## Results for crystals that contain silver: maximum atomic spin moments

For 8 crystals that contain silver, the maximum atomic spin moments were calculated with MS2, using VASP, and are summarised in the table. Structures relaxed previously with PBEsol were used for these calculations. The mean atomic mass is not a result of the calculations but follows from the formula.

```
crystal                max. spin moment of an atom (μB)  mean atomic mass (u)
In2Co3Cu3Ag3Pd (P3m1)                             1.844                  85.6
Mn4AgO8 (R-3m)                                    2.536                  35.0
CoCuAgPd (P3m1)                                   1.981                  84.2
CoCuAg2 (Pmm2)                                    2.015                  84.6
InCoCuAg (P3m1)                                   1.804                  86.3
CoAg2SnS4 (I-42m)                                 2.296                  65.2
InCo3Cu3Ag3Pd2 (P3m1)                             1.893                  84.9
MnAg2SnS4 (I-42m)                                 4.248                  64.7
```

Crystals with a higher mean atomic mass tend to have a smaller maximum atomic spin moment, though not without exceptions. One departure from this is found for CoCuAg2 compared with CoCuAgPd. The mean atomic mass is higher for CoCuAg2 (84.6 u against 84.2 u), but the maximum atomic spin moment is larger (2.015 μB against 1.981 μB). A mean maximum atomic spin moment of 1.907 μB is obtained for the 5 crystals that contain copper, compared with 3.027 μB for the rest.